We worked through 8 sheets that contain sulfur in the unnamed code, computing the energy above the bulk, mean nearest-neighbour distance, work function and density of states near the Fermi level of each with PBE+D3(BJ), and the results went into the table below.

| crystal | form | energy above the bulk (J/m²) | mean nearest-neighbour distance (Å) | work function (eV) | DOS within 0.2 eV of the Fermi level (states/eV per atom) |
|---|---|---|---|---|---|
| ReW2MoS8 | single layer | 0.589 | 2.404 | 4.04 | 0.525 |
| ReMo4S10 | 2 layers | 0.593 | 2.395 | 4.23 | 0.370 |
| FeS | single layer | 0.494 | 2.161 | 4.79 | 0.493 |
| NiPS3 | single layer | 0.374 | 2.129 | 5.18 | 0.227 |
| Zr2HfTaS8 | 2 layers | 0.474 | 2.498 | 5.30 | 0.336 |
| VWS4 | 3 layers | 0.624 | 2.357 | 5.88 | 0.498 |
| Ta4MoS10 | 2 layers | 0.579 | 2.445 | 5.89 | 0.496 |
| NbMoS4 | 3 layers | 0.625 | 2.418 | 6.07 | 0.496 |

Crystals whose density of states near the Fermi level was higher usually had an energy above the bulk that was higher as well, with some exceptions. An exception we marked was ReW2MoS8. Its density of states near the Fermi level of 0.525 states/eV per atom was higher than the 0.496 states/eV per atom of NbMoS4, but its energy above the bulk of 0.589 J/m² came out lower than the 0.625 J/m² of NbMoS4.